### Calculated minimum direct gaps of crystals of three elements

The table below lists the minimum direct gaps of 16 crystals of three elements, as calculated with LDA in SIESTA. Relaxation of the crystal structures was carried out in advance with PBE+D3(BJ). The column of mean atomic mass is obtained from the formula of each crystal rather than from the calculations.

```
crystal   structure  minimum direct gap (eV)  mean atomic mass (u)
SI2O6          C2/c                     1.86                 42.43
Sn2SeS3          Cm                     0.74                 68.76
AgAuBr2        P3m1                     0.31                116.16
AlGa2N3        P3m1                     2.10                 34.74
AuBiF4         Cmmm                     0.49                 80.32
ZrMo2O8       P-3m1                     3.08                 37.37
WSeS         P6_3mc                     1.73                 98.29
W4Se7S           Pm                     1.16                110.02
ZrSeS          P3m1                     1.11                 67.42
ZrHf2S6         R-3                     1.34                 71.17
Bi5SbTe9         Cm                     0.17                154.34
MgSnO2         P4mm                     1.80                 43.75
SiGe2P3          Cm                     0.32                 44.38
ScB3N4         Imm2                     0.95                 16.68
Ga7InTe8       P3m1                     0.23                101.48
CaAsTe3         R-3                     0.77                 99.56
```

Within this set, the largest minimum direct gap belongs to ZrMo2O8 (3.08 eV), while the smallest minimum direct gap is found for Bi5SbTe9 (0.17 eV). Crystals with a higher mean atomic mass tend, on the whole, to have a smaller minimum direct gap. One departure concerns W4Se7S and SiGe2P3. With a mean atomic mass of 110.02 u, W4Se7S exceeds SiGe2P3 (44.38 u), while its minimum direct gap, at 1.16 eV, is larger than that of SiGe2P3, at 0.32 eV. The comparison of WSeS with ScB3N4 likewise departs from the trend. Here WSeS exhibits the higher mean atomic mass (98.29 u versus 16.68 u), yet its minimum direct gap of 1.73 eV is larger than the 0.95 eV found for ScB3N4. A similar mean atomic mass does not guarantee a similar minimum direct gap: MgSnO2 and SiGe2P3, at 43.75 u and 44.38 u, have a minimum direct gap of 1.80 eV and 0.32 eV respectively.